## Values of minimum optical phonon frequency and birefringence for crystals of space group I4/mmm

Each row holds one of 6 crystals of space group I4/mmm. The columns give minimum optical phonon frequency and birefringence. The values come from calculations with PBEsol in the unnamed code.

```
crystal,min. optical phonon at Γ (cm⁻¹),"birefringence, extraordinary less ordinary index"
Cd2SiO4,95,-0.04
K2Na3Cl5,41,-0.01
Ba2SnO4,87,0.04
Sr2TiO4,113,-0.07
K2Na3F5,62,-0.01
SiPb2O4,-48,-0.27
```

Across this table, knowing the minimum optical phonon frequency of a crystal says little about its birefringence. Of the crystals in the table, Sr2TiO4 has the highest minimum optical phonon frequency, at 113 cm⁻¹. The lowest minimum optical phonon frequency belongs to SiPb2O4, at -48 cm⁻¹.

The table gives imaginary phonon frequencies with a negative sign. Any such entry indicates that this form of the structure is unstable.